This table holds 8 crystals of space group P4/mmm. Each row gives the formation energy, maximum atomic spin moment and shear modulus, calculated with PBEsol in VASP.

| crystal | formation energy (eV/atom) | max. spin moment of an atom (μB) | shear modulus (GPa) |
|---|---|---|---|
| MnSn2 | 0.16 | 2.94 | 25 |
| Mn2CoAu | 0.09 | 3.46 | 62 |
| NiAg2Rh | 0.32 | 0.56 | 58 |
| NiAg | 0.28 | 0.28 | 54 |
| Co5Pd | 0.06 | 1.70 | 102 |
| FeCo2Pt3 | -0.11 | 2.83 | 119 |
| CrMoC2 | 0.11 | 1.75 | 167 |
| MnHg | 0.33 | 3.70 | 22 |

The shear modulus of CrMoC2 is 167 GPa. This is the highest value here. The lowest value belongs to MnHg, at 22 GPa. The shear modulus and the formation energy tend to move in opposite directions. A higher shear modulus usually goes with a lower formation energy. An exception is NiAg2Rh against MnSn2. Its shear modulus is higher (58 GPa against 25 GPa), yet its formation energy is higher (0.32 eV/atom against 0.16 eV/atom).